This table collects calculated maximum atomic spin moment, maximum gap near the Fermi level and change in volume per atom for 13 point defects in crystals that contain oxygen. The calculations were carried out in VASP with rev-vdW-DF2.

| crystal | crystal structure | defect | max. spin moment of an atom (μB) | max. gap near the Fermi level (eV) | change in volume (%) |
|---|---|---|---|---|---|
| ZnCdH4O4 | P2/m | Cu-doped, cell of 40 atoms | 0.60 | 0.9 | −0.43 |
| Mg2H2O3 | P-3m1 | N-doped, cell of 28 atoms | 0.54 | 2.5 | 1.97 |
| MoO3 | P2_1/m | 16.7% N | 0.54 | 0.8 | 1.77 |
| MnH2O2 | C2/m | Ni-doped, cell of 30 atoms | 4.46 | 0.5 | −2.19 |
| Li2O | antifluorite | Cd-doped, cell of 48 atoms | 0.18 | 3.1 | 5.82 |
| ZnPb2O3 | P4mm | 12.5% In | 0.24 | 1.0 | −0.64 |
| Mg3H4O5 | P-3m1 | Bi-doped, cell of 48 atoms | 0.28 | 1.9 | 8.23 |
| NiH2O2 | P-3m1 | 8.33% N, +0.75% biaxial strain in the (0001) plane | 1.58 | 0.2 | 0.55 |
| SnPb3O4 | P4mm | Cu-doped, cell of 32 atoms | 0.51 | 0.7 | −0.83 |
| TlSbO2 | P4mm | 25% Zn, −2.25% biaxial strain in the (001) plane | 0.14 | 0.6 | −2.91 |
| AlClO | Pmmn | N-doped, cell of 24 atoms | 0.45 | 4.7 | 0.75 |
| ScHO2 | Cmc2_1 | 12.5% N | 0.54 | 3.2 | 2.90 |
| NbCl3O | P-42_1m | 12.5% N | 0.43 | 1.8 | −0.15 |

The maximum gap near the Fermi level is largest for N-doped AlClO, at 4.7 eV, and smallest for NiH2O2 with 8.33% N, at 0.2 eV. The data suggest that the change in volume per atom tends to increase with the maximum gap near the Fermi level, even if not every crystal follows this. N-doped AlClO goes against this. Its maximum gap near the Fermi level is larger than that of Bi-doped Mg3H4O5 (4.7 eV against 1.9 eV), yet its change in volume per atom is smaller (0.75 % against 8.23 %).